# Table of volume per atom, minimum optical phonon frequency, density and lattice parameter b for crystals of space group Amm2 that contain fluorine

For 6 crystals of space group Amm2 that contain fluorine, the table gives volume per atom, minimum optical phonon frequency, density and lattice parameter b as calculated with SevenNet-0 in SevenNet.

\begin{tabular}{lrrrr}
\hline
crystal & volume per atom (Å³) & min. optical phonon at Γ (cm⁻¹) & density (g/cm³) & b (Å) \\
\hline
Sr3MgHF7 & 15.117 & -123 & 3.9 & 7.79 \\
Sr3CaHF7 & 16.145 & 83 & 3.7 & 8.15 \\
Sr3ZnHF7 & 15.734 & -173 & 4.1 & 8.18 \\
BaSr3HF7 & 17.684 & 66 & 4.2 & 8.42 \\
NbS2F & 25.191 & -162 & 2.9 & 9.49 \\
NbSe2F & 27.785 & -49 & 4.0 & 10.00 \\
\hline
\end{tabular}

Of all entries, NbSe2F has the largest volume per atom (27.785 Å³) and Sr3MgHF7 the smallest (15.117 Å³). A larger lattice parameter b tends to go with a larger volume per atom. Compare Sr3ZnHF7 with Sr3CaHF7: lattice parameter b 8.18 Å against 8.15 Å, volume per atom 15.734 Å³ against 16.145 Å³. The lattice parameter b of Sr3ZnHF7 is larger, and still its volume per atom is smaller.

Imaginary frequencies appear in the table with a negative sign. Each one means that the structure, as given, is not stable.